## Computed densities of states near the Fermi level for a set of crystals of space group P4/mmm that contain oxygen

The following table collects densities of states near the Fermi level for 10 crystals of space group P4/mmm that contain oxygen. These are calculated values, obtained with PBEsol using GPAW. These calculations start from structures that had been relaxed with r2SCAN, not with the method used for the values themselves. We should keep in mind that the mean atomic mass is taken from the formula. It is not a calculated result.

```
crystal    DOS within 0.2 eV of the Fermi level (states/eV per atom)  mean atomic mass (u)
Sr2TiNbO6                                                      0.194                  41.2
WMoO6                                                          0.265                  47.0
ReMoO6                                                         0.158                  47.3
BaYCu2O5                                                       0.450                  48.1
WTeO6                                                          0.101                  50.9
Ba2NbFeO6                                                      0.256                  51.9
ZnCdO2                                                         0.123                  52.4
NbFePb2O6                                                      0.303                  65.9
TiTaPb2O6                                                      0.289                  73.9
NbPb2BiO6                                                      0.191                  81.2
```

Knowing the mean atomic mass of a crystal here tells us little about its density of states near the Fermi level. The mean atomic mass is almost the same for WTeO6 and Ba2NbFeO6, at 50.9 u and 51.9 u. Their densities of states near the Fermi level, 0.101 states/eV per atom and 0.256 states/eV per atom, differ clearly. The density of states near the Fermi level of BaYCu2O5, 0.450 states/eV per atom, is the highest in the table, while that of WTeO6, 0.101 states/eV per atom, is the lowest.